## Point defects in crystals that contain hafnium: maximum gap near the Fermi level, distance to the site's neighbours and change in volume per atom

In this section we turn to 9 point defects in crystals that contain hafnium, whose maximum gap near the Fermi level, distance to the site's neighbours and change in volume per atom were calculated with r2SCAN using VASP 6.6.1 and are set out in the table below.

| crystal | crystal structure | defect | max. gap near the Fermi level (eV) | mean distance to neighbours (Å) | change in volume (%) |
|---|---|---|---|---|---|
| ZrHfGe2O8 | I-4 | 12.5% Ga | 4.525 | 1.86 | 0.50 |
| HfTiO4 | P-42_1m | N-doped, cell of 24 atoms | 1.402 | 2.09 | 1.12 |
| Hf3N4 | I-43d | 16.7% Mn | 0.493 | 2.31 | 2.28 |
| HfSiC2 | R3m | Sb-doped, +2.25% biaxial strain in the (0001) plane, cell of 28 atoms | 1.111 | 2.24 | 1.22 |
| BaHfN2 | P4/nmm | Si-doped, cell of 32 atoms | 0.477 | 2.54 | 4.31 |
| BaHf2PbO6 | Pmm2 | 16.7% N | 1.442 | 2.22 | 2.84 |
| Zr2HfTiO8 | I-4 | 25% Lu | 3.645 | 2.30 | 2.01 |
| BaHf2SnO6 | Pmm2 | 8.33% F | 3.316 | 2.22 | 1.49 |
| ZrHf3O8 | I-42m | Si-doped, cell of 24 atoms | 4.510 | 1.68 | -1.17 |

A tendency can be seen between the two properties, in that a larger change in volume per atom usually comes with a larger distance to the site's neighbours. Compare BaHf2PbO6 with 16.7% N and Zr2HfTiO8 with 25% Lu. Although the change in volume per atom of BaHf2PbO6 with 16.7% N is larger (2.84 % against 2.01 %), its distance to the site's neighbours (2.22 Å) is smaller than the 2.30 Å of Zr2HfTiO8 with 25% Lu. The 3 crystals that contain barium have a mean change in volume per atom of 2.88 %, whereas the others average 0.99 %.